This table holds the calculated volume per atom, band gap and density of 10 crystals that contain gallium. The calculations were done in VASP 6.6.1 at the r2SCAN level. The column with the mean atomic mass needs no calculation, since the formula alone determines it.

| crystal | mean atomic mass (u) | volume per atom (Å³) | band gap (eV) | density (g/cm³) |
|---|---|---|---|---|
| Ga2InSb3 (P6_3mc) | 103 | 31.03 | 0.0 | 5.526 |
| Ga2AsN3 (R3) | 43 | 12.56 | 0.0 | 5.649 |
| Ga2NiO4 (I4/mmm) | 37 | 10.41 | 0.0 | 5.976 |
| ScGa3 (Cu3Au type) | 64 | 16.96 | 0.0 | 6.221 |
| ScGa3N4 (Pm-3m) | 39 | 10.05 | 0.5 | 6.406 |
| Ga2InSb2P (Imm2) | 88 | 27.75 | 0.6 | 5.274 |
| Al2GaIn5Sb2P6 (Fmm2) | 70 | 25.62 | 0.7 | 4.567 |
| AlGa2In3N6 (P31m) | 50 | 13.31 | 0.9 | 6.185 |
| Al2Ga2InN5 (Cm) | 38 | 11.72 | 2.1 | 5.358 |
| Al3GaB2N6 (P31m) | 21 | 8.92 | 4.5 | 3.975 |

The volume per atom is largest for Ga2InSb3 (31.03 Å³) and smallest for Al3GaB2N6 (8.92 Å³). In most cases, the crystal with the larger volume per atom also has the higher mean atomic mass. Ga2NiO4 and ScGa3N4 go against this tendency. With a volume per atom of 10.41 Å³, Ga2NiO4 is above ScGa3N4 (10.05 Å³), while the mean atomic mass of Ga2NiO4, 37 u, is lower than that of ScGa3N4, 39 u.